### Crystals that contain sulfur: mean nearest-neighbour distance and maximum zone-centre phonon frequency without LO shift

Below are calculated mean nearest-neighbour distance and maximum zone-centre phonon frequency without LO shift for 11 crystals that contain sulfur. Method: PBEsol, program: SIESTA.

```
crystal            mean nearest-neighbour distance (Å)  max. phonon at Γ, no LO shift (cm⁻¹)
Sn2SeS (Pmmn)                                     2.90                                 182.5
CdHgTeS (P4/mmm)                                  2.85                                 191.6
ZrS2 (fluorite)                                   2.68                                 270.1
Cs4SnS4 (P-43m)                                   2.91                                 315.9
ZrS2 (Fd-3m)                                      2.55                                 331.8
ZnAg2SnS4 (I-42m)                                 2.39                                 333.6
MgZnSeS (P3m1)                                    2.44                                 345.1
ZnHg2S3 (P3m1)                                    2.42                                 349.4
LiZnInS2 (I-4m2)                                  2.58                                 453.4
PtS (P4_2/mmc)                                    2.31                                 481.2
ScPS4 (I-4)                                       2.15                                 539.8
```

Cs4SnS4 has the largest mean nearest-neighbour distance in the table at 2.91 Å, and ScPS4 the smallest at 2.15 Å. On the whole, mean nearest-neighbour distance goes down as maximum zone-centre phonon frequency without LO shift goes up: where the maximum zone-centre phonon frequency without LO shift is higher, the mean nearest-neighbour distance tends to be smaller. This does not hold for LiZnInS2 and ZnAg2SnS4, though: the maximum zone-centre phonon frequency without LO shift of LiZnInS2 is higher (453.4 cm⁻¹ compared with 333.6 cm⁻¹), yet its mean nearest-neighbour distance is larger than that of ZnAg2SnS4 (2.58 Å compared with 2.39 Å). The same thing happens with Cs4SnS4 and CdHgTeS. With 315.9 cm⁻¹, Cs4SnS4 has the higher maximum zone-centre phonon frequency without LO shift (against 191.6 cm⁻¹ for CdHgTeS), but its mean nearest-neighbour distance is larger: 2.91 Å against 2.85 Å.

Calculations like these don't tell us whether all of these crystals can actually be made. Some of them exist only on paper.